The table lists the density, formation energy and lattice parameter a of 11 crystals with the rock-salt structure, calculated with PBE+D3(BJ) in CP2K.

| crystal | density (g/cm³) | formation energy (eV/atom) | a (Å) |
|---|---|---|---|
| BiSb | 8.636 | 0.0190 | 6.34 |
| CdSe | 6.978 | -0.5093 | 5.67 |
| InTe | 6.736 | -0.3265 | 6.21 |
| ZnSe | 6.417 | -0.4374 | 5.31 |
| LaAs | 6.150 | -1.5799 | 6.14 |
| BaTe | 5.160 | -1.7933 | 6.99 |
| BaSe | 5.013 | -2.0744 | 6.59 |
| SrS | 3.648 | -2.3551 | 6.02 |
| RbI | 3.540 | -1.8230 | 7.36 |
| RbBr | 3.325 | -2.0112 | 6.91 |
| LiF | 2.674 | -3.0425 | 4.01 |

The highest formation energy in the set belongs to BiSb, at 0.0190 eV/atom, while LiF has the lowest formation energy, at -3.0425 eV/atom. A higher density is, in most cases, accompanied by a higher formation energy. BaSe departs from this trend. Its density is higher than that of RbI (5.013 g/cm³ against 3.540 g/cm³), yet its formation energy is lower (-2.0744 eV/atom against -1.8230 eV/atom). A second exception is found for SrS and RbBr. SrS has the higher density of the two (3.648 g/cm³ against 3.325 g/cm³), yet its formation energy is lower than that of RbBr (-2.3551 eV/atom against -2.0112 eV/atom).